## Table of electron affinity, net spin moment per atom and ionisation energy for films that contain oxygen

Below are 10 films that contain oxygen. For each, the electron affinity, net spin moment per atom and ionisation energy were calculated. The calculations used PBE in the unnamed code.

```json
[
  {"crystal": "GdScO3(100)", "crystal structure": "Pnma", "film": "8.7 Å", "electron affinity (eV)": 2.860, "net moment per atom (μB)": 1.4, "ionisation energy (eV)": 5.72},
  {"crystal": "NaFeO2(11-20)", "crystal structure": "R-3m", "film": "9.2 Å", "electron affinity (eV)": 3.356, "net moment per atom (μB)": 1.1, "ionisation energy (eV)": 3.52},
  {"crystal": "MgCoO2(100)", "crystal structure": "Pmn2_1", "film": "8.2 Å", "electron affinity (eV)": 3.712, "net moment per atom (μB)": 0.8, "ionisation energy (eV)": 3.74},
  {"crystal": "VMnO4(100)", "crystal structure": "Pmn2_1", "film": "4.3 Å", "electron affinity (eV)": 5.999, "net moment per atom (μB)": 0.7, "ionisation energy (eV)": 6.06},
  {"crystal": "Na5La3Sm2O10(110)", "crystal structure": "–", "film": "8 Å, Sm at the surface", "electron affinity (eV)": 2.884, "net moment per atom (μB)": 0.5, "ionisation energy (eV)": 2.94},
  {"crystal": "LiLa2RuO6(010)", "crystal structure": "P2_1/c", "film": "11.6 Å", "electron affinity (eV)": 4.547, "net moment per atom (μB)": 0.3, "ionisation energy (eV)": 5.02},
  {"crystal": "MgCuO3(0001)", "crystal structure": "R-3", "film": "9.1 Å", "electron affinity (eV)": 7.278, "net moment per atom (μB)": 0.2, "ionisation energy (eV)": 7.38},
  {"crystal": "Sr2NiWO6(100)", "crystal structure": "I4/m", "film": "11.2 Å", "electron affinity (eV)": 4.663, "net moment per atom (μB)": 0.2, "ionisation energy (eV)": 4.80},
  {"crystal": "Sr2HfRuO6(100)", "crystal structure": "I4/m", "film": "5.7 Å", "electron affinity (eV)": 3.852, "net moment per atom (μB)": 0.2, "ionisation energy (eV)": 4.05},
  {"crystal": "MgZn3CdCuO6(10-10)", "crystal structure": "–", "film": "10 Å, Cu at the surface", "electron affinity (eV)": 5.433, "net moment per atom (μB)": 0.1, "ionisation energy (eV)": 5.84}
]
```

For GdScO3(100), the net spin moment per atom is 1.4 μB. No other crystal here reaches that. At the other end stands MgZn3CdCuO6(10-10), with 0.1 μB. The electron affinity tends to fall as the net spin moment per atom rises. It is mostly smaller where the net spin moment per atom is larger. VMnO4(100) is an exception. Its net spin moment per atom is larger than that of Sr2HfRuO6(100), 0.7 μB against 0.2 μB. Yet its electron affinity is larger, 5.999 eV against 3.852 eV.